### Elastic constant C12 and shear modulus for crystals that contain aluminium

The table lists the elastic constant C12 and shear modulus of 8 crystals that contain aluminium, calculated with PBE in VASP 6.6.1.

| crystal | C12 (GPa) | shear modulus (GPa) |
|---|---|---|
| TiNbAl5Co (P4/mmm) | 126 | 77 |
| Al2RhRu (Heusler) | 122 | 118 |
| Ba2NbAlO6 (P4/mmm) | 100 | 100 |
| AlGeAsSe (P4/mmm) | 51 | 48 |
| Al3P2N (I-4m2) | 50 | 56 |
| Al2Ga3InN6 (P-4m2) | 48 | 94 |
| AlInBi2 (P3m1) | 26 | 17 |
| Al2GaInSb4 (P-4m2) | 18 | 26 |

- Al2RhRu has the highest shear modulus, at 118 GPa. AlInBi2 has the lowest, at 17 GPa.
- The elastic constant C12 mostly follows the shear modulus. A crystal whose shear modulus is higher usually also has a higher elastic constant C12.
- Compare Ba2NbAlO6 and TiNbAl5Co: the shear modulus of Ba2NbAlO6 is higher (100 GPa against 77 GPa), while its elastic constant C12 of 100 GPa is lower than the 126 GPa of TiNbAl5Co.
- Al2Ga3InN6 and AlGeAsSe also go against the trend: Al2Ga3InN6 has the higher shear modulus (94 GPa against 48 GPa), yet its elastic constant C12 is lower than that of AlGeAsSe (48 GPa against 51 GPa).
- Among the 3 crystals that contain indium, the shear modulus averages 46 GPa. The other crystals average 80 GPa.